# Crystals of space group I4/mmm that contain sulfur: density and lattice parameter a

Below are density and lattice parameter a of 6 crystals of space group I4/mmm that contain sulfur, calculated with rSCAN using VASP. Mean atomic masses are from the formulas, not from the runs.

| crystal | density (g/cm³) | a (Å) | mean atomic mass (u) |
|---|---|---|---|
| Pb3Te2S | 7.83 | 4.51 | 151 |
| Sn3Te2S | 5.97 | 4.40 | 107 |
| Pb5SeS4 | 7.66 | 4.24 | 124 |
| Sn5SeS4 | 5.32 | 4.13 | 80 |
| Cd5SeS4 | 6.11 | 3.90 | 77 |
| Sc2SO2 | 3.65 | 3.55 | 31 |

The largest lattice parameter a belongs to Pb3Te2S (4.51 Å) and the smallest to Sc2SO2 (3.55 Å). Crystals with a higher mean atomic mass mostly have a larger lattice parameter a too. One exception is Pb5SeS4. Its mean atomic mass is higher than that of Sn3Te2S (124 u vs 107 u), but its lattice parameter a is smaller (4.24 Å vs 4.40 Å).